Listed below are the ionisation energy, band gap and surface energy of 7 films with (001) faces that contain hydrogen. None of the values is taken from experiment: each was calculated with r2SCAN, with VASP used for the runs.

```
crystal      crystal structure    film  ionisation energy (eV)  band gap (eV)  surface energy (J/m²)
Li4HN(001)              I4_1/a   4.9 Å                   2.550          1.346                   0.86
Li4PH(001)              I4_1/a  15.1 Å                   3.505          1.690                   0.73
Cs3HF2(001)               Immm   6.4 Å                   3.663          3.348                   0.33
LiH(001)             rock salt  16.1 Å                   4.314          2.899                   0.38
NaH(001)             rock salt  14.3 Å                   4.434          3.838                   0.26
SrH2(001)                 Pnma  10.8 Å                   4.579          3.518                   0.61
NaHS(001)               P2_1/m  11.6 Å                   5.472          3.975                   0.22
```

Of the crystals listed, NaHS(001) has the highest ionisation energy (5.472 eV), while Li4HN(001) has the lowest ionisation energy (2.550 eV). The band gap and the ionisation energy are seen to rise together in most cases, so that crystals with a larger band gap tend to show a higher ionisation energy. An exception to this is found in Cs3HF2(001) and LiH(001). The band gap of Cs3HF2(001) is larger (3.348 eV against 2.899 eV), yet its ionisation energy is lower, at 3.663 eV compared with 4.314 eV. If the crystals that contain lithium are taken separately, 3 in number, their mean ionisation energy is found to be 3.456 eV, compared with 4.537 eV for the remainder.